# Calculated mean nearest-neighbour distance and band gap of films with (010) faces that contain oxygen

Listed here are the mean nearest-neighbour distance and band gap of 10 films with (010) faces that contain oxygen, as obtained from r2SCAN+rVV10 calculations run in the unnamed plane-wave code.

```
crystal,crystal structure,film,mean nearest-neighbour distance (Å),band gap (eV)
InMoO4(010),Cmmm,10.2 Å,1.9840,0.0
NbVO5(010),Cm,9.2 Å,1.7358,2.0
MgZnO2(010),Pmc2_1,5.6 Å,1.8856,2.4
PbO2(010),Pbcn,11.9 Å,2.1126,0.5
HfSnO4(010),Cmmm,13.8 Å,2.0130,2.4
TaInO4(010),P2/c,11.6 Å,1.9457,3.7
TaVO5(010),P2_1/m,5.6 Å,1.7629,2.4
LiGaCo2O4(010),C2/m,4.2 Å,1.8329,0.0
ZrTi3O8(010),Cmmm,10.0 Å,1.9089,1.9
ScIn2Cu3O6(010),C2/m,9.8 Å,1.8878,0.8
```

- Knowing the mean nearest-neighbour distance of a crystal in this table tells little about its band gap.
- The mean nearest-neighbour distance hardly differs between MgZnO2(010) (1.8856 Å) and ScIn2Cu3O6(010) (1.8878 Å), while the band gap does: 2.4 eV for MgZnO2(010), 0.8 eV for ScIn2Cu3O6(010).
- The mean nearest-neighbour distance ranges from 1.7358 Å for NbVO5(010) to 2.1126 Å for PbO2(010).